Calculated values of Poisson's ratio, shear modulus and elastic constant C44 are given below for 6 crystals that contain bismuth. All were obtained with PET-OMat-S using UPET 0.3.1.

| crystal | Poisson's ratio | shear modulus (GPa) | C44 (GPa) |
|---|---|---|---|
| AlGaBiSb (P3m1) | 0.26 | 23.44 | 20 |
| LaFe2BiO6 (R3) | 0.28 | 62.43 | 58 |
| DyPtBi (half-Heusler) | 0.28 | 44.47 | 46 |
| VCrBi2 (P-3m1) | 0.31 | 31.03 | 62 |
| FeRuBi2O6 (R3) | 0.36 | 33.17 | 37 |
| CuAgSnBi (P3m1) | 0.38 | 14.05 | 19 |

Where the shear modulus is higher, the elastic constant C44 is, as a rule, higher too. This tendency is not followed by DyPtBi and VCrBi2. Although DyPtBi has the higher shear modulus (44.47 GPa against 31.03 GPa), its elastic constant C44 is lower (46 GPa against 62 GPa). Of all entries, the elastic constant C44 is highest for VCrBi2 (62 GPa) and lowest for CuAgSnBi (19 GPa).